The effective electron mass and minimum direct gap of crystals that contain nitrogen

Below are calculated values for 15 crystals that contain nitrogen. The table gives the effective electron mass and minimum direct gap, computed with mBJ in VASP. The structures used here were relaxed with r2SCAN before these calculations were made. The formula alone gives the mean atomic mass. No calculation was needed for it.

```
crystal     structure  mean atomic mass (u)  electron mass (mₑ)  minimum direct gap (eV)
NaCNO             R3m                  16.3                0.70                    7.651
KN3              R-3m                  20.3                1.83                    5.976
NaN3             R-3m                  16.3                2.01                    5.715
LiN3             R-3m                  12.2                2.53                    5.106
Al2GaB3N6        P3m1                  20.0                0.70                    4.597
Si3GeSn2N8         Pm                  36.2                0.40                    2.838
Sc2Al3InN6       Amm2                  30.8                0.56                    2.727
Y3Al4N7          C2/m                  33.8                0.45                    2.608
Sc2AlIn2N5       C2/m                  41.7                0.66                    2.473
YIn2N3           C2/c                  60.1                0.20                    2.037
Sc3Al2InN6       Pmm2                  32.3                0.56                    1.958
Sc2InBN4         P3m1                  33.9                0.36                    1.701
YSc2InN4         Cmmm                  43.7                0.45                    1.681
YSc2InN4       P4/mmm                  43.7                0.26                    1.585
Sc2AlN3          C2/m                  26.5                0.38                    1.462
```

As a tendency, the mean atomic mass is lower in crystals whose effective electron mass is larger. Sc2AlIn2N5 and Sc2AlN3 break the tendency. With 0.66 mₑ, Sc2AlIn2N5 has a larger effective electron mass than Sc2AlN3, which has 0.38 mₑ. Yet the mean atomic mass of Sc2AlIn2N5, 41.7 u, is higher than that of Sc2AlN3, 26.5 u. YSc2InN4 (Cmmm) and Sc2InBN4 form one more exception. The effective electron mass is larger for YSc2InN4 (Cmmm) (0.45 mₑ) than for Sc2InBN4 (0.36 mₑ). The mean atomic mass, however, is higher for YSc2InN4 (Cmmm). It is 43.7 u, compared with 33.9 u for Sc2InBN4. Of all crystals in the table, LiN3 has the largest effective electron mass and YIn2N3 the smallest. The series LiN3 2.53 mₑ, NaN3 2.01 mₑ, KN3 1.83 mₑ replaces one element by the next one down its group. The effective electron mass decreases at every step. The mean effective electron mass is 0.44 mₑ for the 7 crystals that contain indium, and 1.12 mₑ for the others.